### Crystals of space group C222 that contain oxygen: lattice parameter b and lattice parameter a

With SevenNet, the lattice parameter b and lattice parameter a were computed at the SevenNet-l3i5 level for 14 crystals of space group C222 that contain oxygen, which are collected in the following table.

```
crystal      b (Å)  a (Å)
Zr3HfO8    10.7713  5.721
Zr3TiO8    10.6035  5.639
HfSn3O8    10.5049  5.700
Zr2TiO6    10.4867  6.198
HfV2O6     10.4098  5.666
Hf3TiO8    10.3877  5.593
Hf2VWO8    10.2252  5.640
ZrTi2MoO8  10.1819  5.556
ZrSi2O6    10.0079  5.205
Ge2SnO6     9.8829  5.517
Sn2CO6      9.0597  5.474
TiSi3O8     8.7358  5.095
Ge2CO6      8.5659  5.114
Si2CO6      8.1617  4.948
```

A tendency is seen for the lattice parameter b to be larger where the lattice parameter a is larger. Against this tendency, the lattice parameter b of Zr2TiO6 (10.4867 Å) is smaller than that of Zr3TiO8 (10.6035 Å), even though the lattice parameter a of Zr2TiO6 (6.198 Å) is larger than that of Zr3TiO8 (5.639 Å).